For this part of the report we calculated the density, Poisson's ratio and elastic constant C12 of 9 crystals of three elements using r2SCAN in the unnamed plane-wave code, and the results are collected in the table. The mean atomic mass in the table is not a calculated result, since it follows directly from the formula.

```
crystal,structure,density (g/cm³),Poisson's ratio,C12 (GPa),mean atomic mass (u)
ZrTaC2,P-3m1,10.2,0.205,140.59,74.05
Ge4TeSe3,R3m,5.4,0.245,26.51,81.88
ZnAl2Se4,I-4,4.3,0.245,30.97,62.18
ZrHfS4,I-4m2,4.6,0.256,43.41,66.33
In3Sb2P,I-4m2,5.4,0.289,23.84,103.16
Ta3AlRu2,P4/mmm,13.2,0.304,105.10,128.66
HfNbSi2,R-3m,7.6,0.306,78.59,81.89
Mg2Cd3Te5,I-4m2,4.9,0.342,22.61,102.38
Al2CuAg,P3m1,6.2,0.361,86.36,56.34
```

Al2CuAg comes out with the highest Poisson's ratio in the table, 0.361, while ZrTaC2 has the lowest, 0.205. We looked for a link between the Poisson's ratio and the mean atomic mass, but in this table there is no clear one. Although Ta3AlRu2 and HfNbSi2 are very close in Poisson's ratio, at 0.304 and 0.306, their mean atomic masses of 128.66 u and 81.89 u are far apart.